Using CP2K, the density of states near the Fermi level and work function of 16 films that contain aluminium were calculated with PBE. The results are set out in the table below. The calculations use structures that had previously been relaxed with PBEsol.

```
crystal         crystal structure                     film  DOS within 0.2 eV of the Fermi level (states/eV per atom)  work function (eV)
Al3NiRu2(010)                Cmmm                    6.2 Å                                                       0.56                4.86
Al2RhRu(110)               P4/mmm                    8.4 Å                                                       0.62                4.79
Al2NiCu(110)               P4/mmm                    4.1 Å                                                       0.37                4.74
Al2NiAgRu(110)               I4mm                    4.2 Å                                                       0.83                4.72
TiAlRu2(110)               P4/mmm                    6.4 Å                                                       0.86                4.68
Ti2Al3Co5(110)                  –  10 Å, Ti at the surface                                                       0.98                4.67
Al2Pt3Ge(110)                   –  13 Å, Ge at the surface                                                       0.40                4.61
Al3Co(111)             Cu3Au type                    6.5 Å                                                       0.67                4.58
TiTaAl2(110)                 Pmmm                    9.3 Å                                                       0.89                4.57
Al2CoNi(001)                 P2_1                    9.1 Å                                                       0.63                4.46
AlNi(10-10)                  R-3m                    5.5 Å                                                       0.72                4.45
ZrAl3(100)                 I4/mmm                   10.0 Å                                                       0.43                4.41
Al5CoNi(010)                   Cm                    7.0 Å                                                       0.59                4.17
Ti2Al2CN(010)                Imm2                    8.3 Å                                                       0.40                3.81
Ti2Al3Ni(010)                   –  12 Å, Ni at the surface                                                       0.77                3.76
TiNbAlC(11-20)              P-6m2                    4.6 Å                                                       0.75                3.69
```

Of all the crystals listed, Ti2Al3Co5(110) has the highest density of states near the Fermi level (0.98 states/eV per atom) and Al2NiCu(110) the lowest (0.37 states/eV per atom). Ordering the crystals by density of states near the Fermi level does not bring any evident order to their work function. Among the crystals listed, 6 contain titanium. Their density of states near the Fermi level averages 0.78 states/eV per atom, compared with 0.58 states/eV per atom for the others.